**Calculated ionisation energy, electron affinity and net spin moment per atom for films that contain oxygen**

Listed here are the ionisation energy, electron affinity and net spin moment per atom of 6 films that contain oxygen. All values were obtained from r2SCAN calculations run in VASP 6.6.1. The structures used were not relaxed with the present method but had been relaxed earlier with PBE.

| crystal | crystal structure | film | ionisation energy (eV) | electron affinity (eV) | net moment per atom (μB) |
|---|---|---|---|---|---|
| HfVO4(110) | I4_1md | 4.7 Å | 5.154 | 4.853 | 0.2 |
| Li2CuO2(010) | Immm | 7.4 Å | 3.849 | 3.121 | 0.2 |
| CaMnO3(100) | Pnma | 5.4 Å | 5.786 | 4.552 | 0.6 |
| V2Mn2O7(110) | C2/m | 10.2 Å | 6.001 | 4.890 | 0.9 |
| YCrO3(100) | Pnma | 5.6 Å | 4.613 | 3.282 | 0.6 |
| Sr2MnO4(001) | – | 12 Å, Sr at the surface | 3.845 | 3.751 | 0.4 |

Electron affinity and ionisation energy follow each other loosely: the crystals with a larger electron affinity are mostly those with a higher ionisation energy. An exception is found for HfVO4(110) and CaMnO3(100): HfVO4(110) has the larger electron affinity of the two (4.853 eV against 4.552 eV), yet its ionisation energy is lower (5.154 eV against 5.786 eV). The lowest ionisation energy is obtained for Sr2MnO4(001) (3.845 eV) and the highest ionisation energy for V2Mn2O7(110) (6.001 eV).